For 8 crystals that contain phosphorus, the band gap and mean nearest-neighbour distance listed here were obtained from calculations with SCAN, carried out in VASP 6.6.1. It should be understood that the mean atomic mass follows from the formula and is not a calculated result.

```
crystal	structure	mean atomic mass (u)	band gap (eV)	mean nearest-neighbour distance (Å)
BP	wurtzite	20.89	1.23	1.95
MgBe2P2	P-3m1	20.86	1.03	2.29
ZnGeP2	I-42d	49.99	1.42	2.34
GaInP2	P3m1	61.62	0.93	2.41
P2Te	P6_3/mmc	63.18	0.00	2.32
GaAlP2	R3m	39.66	1.85	2.36
WP	WC type	107.41	0.00	2.45
In2AsP	P-4m2	83.88	0.42	2.58
```

Of the crystals in the table, In2AsP has the largest mean nearest-neighbour distance, at 2.58 Å, and BP the smallest, at 1.95 Å. A tendency is apparent: the mean atomic mass is mostly higher in those crystals where the mean nearest-neighbour distance is larger. An exception is found in GaAlP2 and P2Te. The mean nearest-neighbour distance of GaAlP2 is larger (2.36 Å against 2.32 Å), but its mean atomic mass, at 39.66 u, is lower than that of P2Te, at 63.18 u.